### Table of gap between filled and empty levels and maximum atomic spin moment for point defects in crystals that contain oxygen

This table contains calculated gap between filled and empty levels and maximum atomic spin moment for 13 point defects in crystals that contain oxygen. Method: r2SCAN. Code: the unnamed code. All calculations use structures previously relaxed with PBE.

| crystal | crystal structure | defect | gap between filled and empty levels (eV) | max. spin moment of an atom (μB) |
|---|---|---|---|---|
| LiCoO2 | R-3m | Co-on-Li antisite, +2% biaxial strain in the (0001) plane, cell of 28 atoms | 0.000 | 2.97 |
| Zr2HfTiO8 | Pm | Zr vacancy (site 1 of 2), cell of 23 atoms | 0.000 | 0.93 |
| Ba2NaCu2AgO4 | P-1 | Ag-on-Ba antisite, cell of 30 atoms | 0.000 | 0.18 |
| NaAlO2 | R-3m | Na vacancy, cell of 51 atoms | 0.000 | 0.06 |
| La2O3 | P-3m1 | 5.56% P | 0.000 | 0.45 |
| Fe2PbAs2H2O10 | C2/m | 16.7% Pt | 0.040 | 3.86 |
| NaLiNbSbO6 | R3 | Mo-doped, cell of 40 atoms | 0.368 | 0.40 |
| RbNaH2O2 | Pm | P-doped, +1% biaxial strain in the (001) plane, cell of 36 atoms | 0.982 | 0.08 |
| SiO2 | Imma | Si vacancy, cell of 35 atoms | 1.058 | 0.74 |
| Ba2CoH6O6 | P2_1/c | Cr-doped, cell of 60 atoms | 1.218 | 3.03 |
| Al2O3 | R-3c | H-doped, cell of 40 atoms | 1.319 | 0.05 |
| TiSi2O6 | C2 | P-doped, cell of 36 atoms | 1.520 | 0.35 |
| HfO2 | P2_1/c | W-doped, cell of 24 atoms | 1.560 | 0.89 |

Sorting by maximum atomic spin moment does not bring the values of gap between filled and empty levels into any recognizable order.